The table lists the shear modulus, minimum optical phonon frequency and longitudinal speed of sound of 8 crystals that contain titanium, calculated with PET-OMAD-S in UPET.

```
crystal,shear modulus (GPa),min. optical phonon at Γ (cm⁻¹),longitudinal speed of sound (km/s)
Ti2CdPb (Pmmm),40,72.69,4.0
Ti3Ta2Al11 (P4mm),74,74.22,6.3
TiAlC2 (P4/mmm),83,146.49,9.4
ZrTiTa2Si4 (Pm),100,115.10,6.0
Zr2HfTi3N6 (C2/m),150,128.20,7.7
Hf2TiC3 (I4/mmm),165,125.40,6.5
Hf2TiCN2 (Imm2),167,143.29,6.4
Ti6CN5 (C2/m),179,226.60,9.8
```

A higher longitudinal speed of sound generally goes with a higher minimum optical phonon frequency, although not in every case. The tendency does not hold for Ti3Ta2Al11 and ZrTiTa2Si4. Although Ti3Ta2Al11 has a higher longitudinal speed of sound, 6.3 km/s compared with 6.0 km/s, its minimum optical phonon frequency of 74.22 cm⁻¹ is lower than the 115.10 cm⁻¹ of ZrTiTa2Si4. A similar longitudinal speed of sound does not guarantee a similar minimum optical phonon frequency. Ti3Ta2Al11 and Hf2TiCN2 have a longitudinal speed of sound of 6.3 km/s and 6.4 km/s but a minimum optical phonon frequency of 74.22 cm⁻¹ and 143.29 cm⁻¹.